## Point defects in crystals that contain sulfur and their defect formation energy and maximum shift of a host atom

For 9 point defects in crystals that contain sulfur, we calculated the defect formation energy and maximum shift of a host atom with PET-OMat-S+D3(BJ) as implemented in UPET 0.3.1.

| crystal | crystal structure | defect | defect formation energy (eV) | max. shift of a host atom (Å) |
|---|---|---|---|---|
| Li5CuSO2 | P4/mmm | Li-on-Cu antisite, cell of 36 atoms | −1.8 | 0.0 |
| TiSnSeS3 | P3m1 | S-on-Sn antisite, cell of 24 atoms | 2.6 | 0.1 |
| WSeS | P-3m1 | W vacancy, cell of 23 atoms | 5.0 | 0.2 |
| SnSeS | P3m1 | Sn interstitial, +0.8% biaxial strain in the (0001) plane, cell of 28 atoms | 0.6 | 0.5 |
| Pt2Sn2SeS7 | P3m1 | S interstitial, cell of 37 atoms | 1.0 | 0.6 |
| Sn3SeS5 | P3m1 | S vacancy (site 5 of 5), cell of 35 atoms | 1.9 | 0.7 |
| ZnS | P4_2/mnm | S vacancy, cell of 31 atoms | 3.6 | 0.7 |
| W2MoTeS5 | Cm | S interstitial, cell of 28 atoms | 2.5 | 1.6 |
| LiH3CS3 | Pna2_1 | C vacancy, cell of 63 atoms | −0.4 | 1.6 |

A mean maximum shift of a host atom of 0.4 Å is found for the 5 crystals that contain selenium, while the other crystals average 1.0 Å. The data give no clear sign that the maximum shift of a host atom depends on the defect formation energy. The defects considered are neutral. Defect energies are given for atoms exchanged with the pure elements.